Calculated net spin moment per atom and density of states near the Fermi level for crystals of the WC type

VASP calculations at the r2SCAN level gave the net spin moment per atom and density of states near the Fermi level of the 10 crystals of the WC type listed here. The column for mean atomic mass is derived from the formula alone.

| crystal | net moment per atom (μB) | DOS within 0.2 eV of the Fermi level (states/eV per atom) | mean atomic mass (u) |
|---|---|---|---|
| FeCo | 2.32 | 1.0 | 57 |
| FeNi | 1.69 | 0.7 | 57 |
| CoCu | 0.88 | 0.5 | 61 |
| NiPt | 0.59 | 1.1 | 127 |
| NbCo | 0.62 | 1.0 | 76 |
| TiIn | 0.60 | 0.7 | 81 |
| VC | 0.41 | 0.4 | 31 |
| CoPd | 1.15 | 0.9 | 83 |
| TiN | 0.38 | 0.4 | 31 |
| FeCu | 1.40 | 0.6 | 60 |

Mean atomic mass and density of states near the Fermi level mostly rise together here. Compare TiIn and FeCo: the mean atomic mass is 81 u against 57 u, the density of states near the Fermi level 0.7 states/eV per atom against 1.0 states/eV per atom, so TiIn combines a higher mean atomic mass with a density of states near the Fermi level that is lower. The tendency also fails for CoCu and FeNi. Although the mean atomic mass of CoCu is higher (61 u against 57 u), its density of states near the Fermi level is lower (0.5 states/eV per atom against 0.7 states/eV per atom for FeNi).